## Calculated effective electron mass and band gap for crystals of three elements

Using SIESTA at the LDA level, we computed the effective electron mass and band gap of 15 crystals of three elements. The table collects these results. Keep in mind that the geometries come from an HSE06 relaxation carried out beforehand. Unlike the other values, the mean atomic mass needs no calculation beyond the formula.

```
crystal          structure  electron mass (mₑ)  band gap (eV)  mean atomic mass (u)
Si3Ge3N8                R3                 0.5           3.23                  29.6
SiGe5N8                 Pm                 0.3           2.68                  35.9
CaMg2S3              P-3m1                 0.5           2.62                  30.8
Ba2SnO4             I4/mmm                 0.4           2.60                  65.3
ZnGeO3                 R-3                 0.2           2.55                  37.2
CaMg2Se3             P-3m1                 0.4           2.30                  54.3
Sc3Ga5N8             I-4m2                 0.3           2.17                  37.2
KTaO3     cubic perovskite                 0.4           1.94                  53.6
SrSnO3                Pnma                 0.4           1.84                  50.9
Si3Sn3N8                C2                 0.3           1.51                  39.5
AgSbS2                Pnma                 0.3           1.12                  73.4
GaCuS2               I-42d                 0.1           1.03                  49.3
Zn6Te5S               P31m                 0.1           1.00                  88.5
CuSbS2                Pnma                 0.3           0.80                  62.4
Ag2GeS3             Cmc2_1                 0.1           0.53                  64.1
```

Of the crystals in the table, Si3Ge3N8 has the largest band gap, 3.23 eV, and Ag2GeS3 has the smallest, 0.53 eV. In most cases, the crystal with the larger band gap has the lower mean atomic mass.

Compare Ba2SnO4 with Si3Sn3N8. Although Ba2SnO4 has the larger band gap of the two (2.60 eV against 1.51 eV), its mean atomic mass of 65.3 u is higher than the 39.5 u of Si3Sn3N8. With a band gap of 2.60 eV and 2.55 eV, Ba2SnO4 and ZnGeO3 are almost alike in this respect. Their mean atomic mass is not: 65.3 u against 37.2 u. Split the table into the 6 crystals that contain sulfur and the rest. The mean band gap is 1.18 eV in the first group and 2.31 eV in the second. One should expect band gaps from LDA to be somewhat smaller than measured band gaps.